## Calculated formation energy and volume per atom for crystals that contain gallium

Below you'll find formation energy and volume per atom for 9 crystals that contain gallium. These are calculated values. I used UPET with PET-OMAD-S. The mean atomic mass column comes straight from the formula, not from the calculations.

```
crystal         structure  formation energy (eV/atom)  volume per atom (Å³)  mean atomic mass (u)
AlGaAu2Se4            I-4                      -0.350                 24.05                100.82
GaInAsP        I2_12_12_1                      -0.258                 23.98                 72.61
AlGa4InAs6             Cm                      -0.303                 23.61                 72.52
ZnGaPS                R3m                      -0.596                 19.73                 49.53
Ga4InAs2N3            R3m                      -0.128                 16.34                 58.56
AlGa2InAsN3            Cm                      -0.307                 16.17                 49.77
LiGa2Ru           Heusler                      -0.343                 13.38                 61.86
YSc2AlGaIn3N8          Cm                      -0.800                 11.52                 45.75
MgBe9Ga2            P-62m                       0.317                 10.99                 20.41
```

If you sort by volume per atom, the mean atomic mass mostly rises along with it. A larger volume per atom tends to mean a higher mean atomic mass. The trend breaks for ZnGaPS and LiGa2Ru. Their volumes per atom are 19.73 Å³ and 13.38 Å³, their mean atomic masses 49.53 u and 61.86 u. So ZnGaPS has the larger volume per atom but a lower mean atomic mass. Of these crystals, 3 contain nitrogen. Their mean volume per atom is 14.68 Å³, against 19.29 Å³ for the rest. Of all these crystals, AlGaAu2Se4 has the largest volume per atom and MgBe9Ga2 the smallest. The values are 24.05 Å³ and 10.99 Å³.